## Results for crystals that contain aluminium: band gaps

The following values of band gaps were obtained from PBEsol calculations in ABINIT for 14 crystals that contain aluminium. Before these calculations, the structures were relaxed with PBE. The column of mean atomic mass requires no calculation, as it is determined by the formula.

| crystal | structure | mean atomic mass (u) | band gap (eV) |
|---|---|---|---|
| AlMo | Cmmm | 61.47 | 0.000 |
| Al3InN4 | P3m1 | 31.47 | 1.328 |
| Al2CO | P-6m2 | 20.49 | 1.672 |
| AlIn3N4 | Pm | 53.43 | 0.243 |
| AlGaSbP | R3m | 62.36 | 0.258 |
| Sc2AlGaIn2N6 | Pm | 41.69 | 1.525 |
| Al2BiAs | P3m1 | 84.47 | 0.000 |
| Al3In | Cu3Au type | 48.94 | 0.000 |
| Al4AsP2N | R3m | 32.35 | 0.000 |
| MgZrAl2O6 | R32 | 26.55 | 3.699 |
| AlMo4Se8 | F-43m | 80.20 | 0.000 |
| Ba2NbAlO6 | P4/mmm | 49.05 | 0.318 |
| AlInSbAs | Pmm2 | 84.62 | 0.000 |
| Al2GaInO6 | R3 | 33.45 | 2.914 |

In most cases, the crystals with a higher mean atomic mass are those with a smaller band gap. One exception concerns AlGaSbP and Al4AsP2N. The mean atomic mass is higher for AlGaSbP (62.36 u) than for Al4AsP2N (32.35 u), while the band gap of AlGaSbP, at 0.258 eV, is larger than that of Al4AsP2N, at 0.000 eV.

Whether all of these crystals can actually be made is not settled by calculations of this kind, and some exist only on paper.